### Crystals of space group Cm: Poisson's ratio, transverse speed of sound, estimated Vickers hardness and density

We calculated the Poisson's ratio, transverse speed of sound, estimated Vickers hardness and density of 10 crystals of space group Cm with PET-MAD-S 1.6. The runs were done in UPET 0.3.1. The table shows the results.

```
crystal       Poisson's ratio  transverse speed of sound (km/s)  estimated Vickers hardness (GPa)  density (g/cm³)
GaIn4Sb5               0.2808                              2.00                                 3             5.61
Al2Ga3In3Sb8           0.2772                              2.13                                 4             5.24
SiGe2Sn3               0.2734                              2.30                                 4             5.18
Al2In3As2P3            0.2797                              2.80                                 5             4.35
Al5Sb2As2P             0.2570                              3.08                                 5             3.74
GaInP2                 0.2640                              2.98                                 6             4.48
Ga5SbAs3P              0.2339                              2.80                                 6             5.16
In2BAsP2               0.2717                              2.93                                 6             4.99
Si3Ge7                 0.2461                              3.11                                 7             4.48
Si12Ge3Sn              0.2430                              3.89                                 7             3.26
```

The largest value of the density is 5.61 g/cm³, for GaIn4Sb5. The smallest is 3.26 g/cm³, for Si12Ge3Sn. Crystals with a higher transverse speed of sound mostly have a lower density. One exception is GaInP2. It has a higher transverse speed of sound than Al2In3As2P3 (2.98 km/s against 2.80 km/s), but a higher density (4.48 g/cm³ against 4.35 g/cm³). Split the table into the 4 crystals that contain gallium and the rest. The mean density is 5.12 g/cm³ for the first group and 4.33 g/cm³ for the second.